### Crystals that contain sulfur: band gaps

Calculations with r2SCAN+D4 in the unnamed plane-wave code gave the band gaps of 18 crystals that contain sulfur. The table shows the results. The crystal structures had been relaxed with r2SCAN before these calculations. Unlike the other columns, the mean atomic mass is not computed. It is fixed by the formula.

| crystal | mean atomic mass (u) | band gap (eV) |
|---|---|---|
| In2TeS (Pmn2_1) | 97.3 | 1.458 |
| Cd3SeS2 (P-3m1) | 80.1 | 0.299 |
| LuS2 (P4/nmm) | 79.7 | 0.000 |
| AlGaAu2S4 (I-4) | 77.4 | 0.837 |
| CdS (R3m) | 72.2 | 1.585 |
| ZnCd2S3 (C2) | 64.4 | 1.793 |
| MgZn4HgSe2S4 (Cm) | 64.4 | 1.535 |
| Zn2SeS (R3m) | 60.4 | 2.059 |
| Mg3Zn2HgSe2S4 (Cm) | 57.5 | 1.793 |
| Zn2BeSe2S (P3m1) | 55.0 | 2.534 |
| Mg4ZnHgSe2S4 (Cm) | 54.1 | 2.018 |
| Li2In2SeS3 (C2) | 52.3 | 2.499 |
| Mg5HgSe2S4 (Cm) | 50.7 | 2.068 |
| ZnS (R3m) | 48.7 | 2.762 |
| Ga2S3 (Cc) | 47.1 | 2.327 |
| MgZn4S5 (Imm2) | 44.6 | 2.901 |
| CuAg2SeC3S2N3 (Cm) | 41.7 | 2.254 |
| MgS2 (R-3m) | 29.5 | 1.358 |

- Crystals with a higher mean atomic mass mostly have a smaller band gap.
- An exception is Zn2BeSe2S. Its mean atomic mass of 55.0 u is higher than the 29.5 u of MgS2. Its band gap of 2.534 eV is larger than the 1.358 eV of MgS2.
- The 8 crystals that contain zinc have a mean band gap of 2.174 eV. The others have a mean of 1.468 eV.

The calculations say nothing about whether these crystals can be made. Some of them exist only on paper.